### A table of distance to the site's neighbours and change in volume per atom for point defects in crystals that contain titanium

Each row is one of 13 point defects in crystals that contain titanium, with its distance to the site's neighbours and change in volume per atom as calculated with PET-MAD-S 1.6 in UPET.

```
crystal    crystal structure                      defect  mean distance to neighbours (Å)  change in volume (%)
Ti3AlC                 Pm-3m  In-doped, cell of 35 atoms                            3.007                  0.61
TiTaAlC                P-3m1  Ga-doped, cell of 32 atoms                            2.958                 -0.28
TiAg                  P4/nmm  Cu-doped, cell of 32 atoms                            2.876                 -0.82
TiPt8                 I4/mmm                    4.17% Au                            2.816                  0.54
Ti2Al3Ru3              P-4m2  Pt-doped, cell of 32 atoms                            2.804                  0.32
TiSi                    Cmmm                    12.5% Nb                            2.779                  1.01
TiPdSi2               P4/mmm                      25% Ga                            2.728                  0.49
TiAlRu2              Heusler  Si-doped, cell of 32 atoms                            2.574                 -0.67
ZrTiN2                  C2/m                      25% Nb                            2.233                 -1.77
Ti5Al2C3                R-3m                     16.7% N                            2.120                 -1.06
HfTi2N3                P-3m1   C-doped, cell of 24 atoms                            2.102                  0.81
TiWO4                     Cm                    16.7% Nb                            2.045                  1.28
TiSiC2                P6_3mc   V-doped, cell of 32 atoms                            1.930                 -0.85
```

Knowing the distance to the site's neighbours of one of these crystals wouldn't let us guess its change in volume per atom with any confidence. If we look down the change in volume per atom column, TiWO4 with 16.7% Nb has the largest change in volume per atom, 1.28 %, while ZrTiN2 with 25% Nb has the smallest change in volume per atom, -1.77 %. Look at Ti5Al2C3 with 16.7% N and C-doped HfTi2N3. Their distance to the site's neighbours is nearly the same (2.120 Å, 2.102 Å), but the change in volume per atom is not: -1.06 % for Ti5Al2C3 with 16.7% N, 0.81 % for C-doped HfTi2N3.